## Calculated refractive index, formation energy and mean nearest-neighbour distance of crystals that contain lithium

We calculated the refractive index, formation energy and mean nearest-neighbour distance of 16 crystals that contain lithium. The method was r2SCAN, and the program was the unnamed code. The results are in the table. No calculation was needed for the mean atomic mass. The formula fixed it.

\begin{tabular}{lrrrr}
\hline
crystal & long-wavelength refractive index & mean atomic mass (u) & formation energy (eV/atom) & mean nearest-neighbour distance (Å) \\
\hline
LiH2N (Fddd) & 1.6 & 6 & -0.562 & 1.2790 \\
Ca2LiMg2B3N6 (Fmmm) & 2.1 & 18 & -1.143 & 1.6974 \\
Ca4LiB3N6 (Im-3m) & 2.0 & 20 & -1.345 & 1.7410 \\
NaLi2C3 (Imm2) & 1.7 & 12 & -0.031 & 1.7848 \\
LiNbO3 (C2/c) & 2.0 & 30 & -2.744 & 1.9369 \\
NaLiNb2O6 (R3) & 2.2 & 31 & -2.746 & 1.9599 \\
NaLi3PbO4 (P-1) & 1.9 & 35 & -1.671 & 1.9868 \\
KLi3PbO4 (P-1) & 1.9 & 37 & -1.684 & 2.0429 \\
LiBiO3 (R-3) & 2.1 & 53 & -1.295 & 2.0889 \\
LiGaSeS (I2\_12\_12\_1) & 2.2 & 47 & -1.132 & 2.3604 \\
Li3TaSe3S (R3m) & 1.8 & 59 & -1.228 & 2.4009 \\
LiTaCu2Se4 (P-42m) & 2.3 & 79 & -0.794 & 2.4576 \\
LiGa2AgSe4 (I-4) & 2.5 & 71 & -0.802 & 2.4634 \\
LiBr (rock salt) & 1.8 & 43 & -1.828 & 2.7402 \\
Li2YSbSe4 (P2/m) & 2.9 & 68 & -1.332 & 2.8416 \\
Li2YSbTe2Se2 (P2/m) & 3.1 & 80 & -1.127 & 2.8857 \\
\hline
\end{tabular}

We saw a tendency in the table. Where the mean atomic mass was higher, the refractive index was mostly higher too. Li3TaSe3S went against this. Its mean atomic mass was higher than that of Ca2LiMg2B3N6 (59 u against 18 u). Yet its refractive index was lower: 1.8 against 2.1. Li2YSbTe2Se2 had the highest refractive index in the table, 3.1. LiH2N had the lowest, 1.6.